**Mean nearest-neighbour distance and surface energy for a set of films that contain antimony**

The values in the table below are the mean nearest-neighbour distance and surface energy of 17 films that contain antimony, calculated with PET-MAD-S 1.6 using UPET.

| crystal | crystal structure | film | mean nearest-neighbour distance (Å) | surface energy (J/m²) |
|---|---|---|---|---|
| Ti4InSbC2(11-20) | P-6m2 | 8.0 Å | 2.268 | 2.082 |
| Hf3Sb(0001) | P6_3/mmc | 10.3 Å | 3.044 | 1.547 |
| Ru2Sb2TeS(100) | P2_1 | 11.9 Å | 2.474 | 1.051 |
| PtSbAs(001) | P2_13 | 9.3 Å | 2.521 | 1.004 |
| CaAgSb(010) | Pnma | 4.6 Å | 2.852 | 0.832 |
| Al3Ga2SbAs4(11-20) | R3m | 6.1 Å | 2.456 | 0.758 |
| AlGa2Sb3(11-20) | P3m1 | 8.8 Å | 2.646 | 0.604 |
| CaMg2Sb2(0001) | P-3m1 | 15.2 Å | 2.893 | 0.596 |
| AlIn2Sb3(010) | Imm2 | 6.8 Å | 2.739 | 0.503 |
| GaIn4Sb5(100) | Imm2 | 6.8 Å | 2.755 | 0.498 |
| Ba2AgSb(110) | Heusler | 5.9 Å | 3.487 | 0.479 |
| AlGaInBSb4(010) | Cm | 8.5 Å | 2.485 | 0.421 |
| Ga2InSb2P(11-20) | P3m1 | 8.7 Å | 2.530 | 0.414 |
| GaInSb2(11-20) | R3m | 4.4 Å | 2.663 | 0.412 |
| CdSnBiSb(11-20) | R3m | 4.7 Å | 2.791 | 0.364 |
| GaSb(100) | I-4m2 | 11.1 Å | 2.863 | 0.352 |
| KSbS2(001) | C2/c | 11.9 Å | 2.605 | 0.169 |

Ti4InSbC2(11-20) comes out with the highest surface energy in the table (2.082 J/m²), and KSbS2(001) with the lowest surface energy (0.169 J/m²). In this set of crystals, knowing the surface energy tells you little about the mean nearest-neighbour distance.